Calculated values of the volume per atom and formation energy follow for 8 crystals of space group P6_3/mmc. The method is PET-OMat-S, and the program is UPET. Unlike the other columns, the mean atomic mass is fixed by the chemical formula.

| crystal | volume per atom (Å³) | formation energy (eV/atom) | mean atomic mass (u) |
|---|---|---|---|
| ReB2 | 9.2 | −0.4230 | 69.3 |
| Mn3Ge | 11.6 | −0.0993 | 59.4 |
| TiNi3 | 11.7 | −0.4760 | 56.0 |
| Cr3Pt | 12.8 | −0.0082 | 87.8 |
| HfNi3 | 12.8 | −0.5286 | 88.6 |
| HfCr2 | 14.8 | −0.0968 | 94.2 |
| LiSe | 19.5 | −0.9031 | 43.0 |
| MgAg2 | 19.8 | −0.0880 | 80.0 |

No clear connection between the volume per atom and the mean atomic mass can be seen here.